### Films with (001) faces: work function and density of states near the Fermi level

We ran rev-vdW-DF2 calculations in CP2K for 19 films with (001) faces. The table shows the resulting work function and density of states near the Fermi level. Structure relaxation was done separately, with PBEsol.

```
crystal          crystal structure                    film  work function (eV)  DOS within 0.2 eV of the Fermi level (states/eV per atom)
VC(001)                          –   8 Å, V at the surface                4.57                                                        0.6
Ag(001)                        fcc                   6.1 Å                4.61                                                        0.3
IrSn4(001)                    Ccce                  12.6 Å                4.37                                                        0.6
LiAlSi(001)                 P4/nmm                  19.9 Å                3.38                                                        0.2
VWC2(001)                        –   8 Å, W at the surface                4.64                                                        0.5
PtBi2(001)                    Pa-3                  10.1 Å                4.24                                                        0.4
InAu3BiSb(001)              P2_1/m                   8.8 Å                4.58                                                        0.4
AlCo(001)                    P2_13                   9.1 Å                4.69                                                        1.1
ZrVC2(001)                       –  8 Å, Zr at the surface                4.61                                                        0.5
Ti4ZnAs4Se(001)             I4/mmm                  10.1 Å                4.31                                                        0.7
Ta2NbSi6(001)                 C222                   6.6 Å                4.55                                                        0.8
HfTa2C3(001)                  Cmcm                   4.5 Å                3.41                                                        0.3
WSi2(001)                   I4/mmm                   3.9 Å                4.63                                                        1.1
Ti2N(001)                 I4_1/amd                   6.6 Å                3.70                                                        0.7
PtSi(001)                     Pnma                   8.9 Å                4.90                                                        0.4
TiSi(001)                     Pnma                   5.0 Å                4.50                                                        1.2
MoGe2(001)                    Pnma                   4.3 Å                4.23                                                        0.8
Hf2TiN3(001)                  Immm                  18.7 Å                3.79                                                        0.5
Ti2Si3Ge(001)                 P2/c                   4.3 Å                4.16                                                        0.8
```

PtSi(001) has the largest work function here (4.90 eV). LiAlSi(001) has the smallest (3.38 eV). In these crystals, work function and density of states near the Fermi level do not appear to be related in any clear way. VWC2(001) and AlCo(001) have nearly the same work function, 4.64 eV and 4.69 eV. Their density of states near the Fermi level differs clearly: 0.5 states/eV per atom against 1.1 states/eV per atom.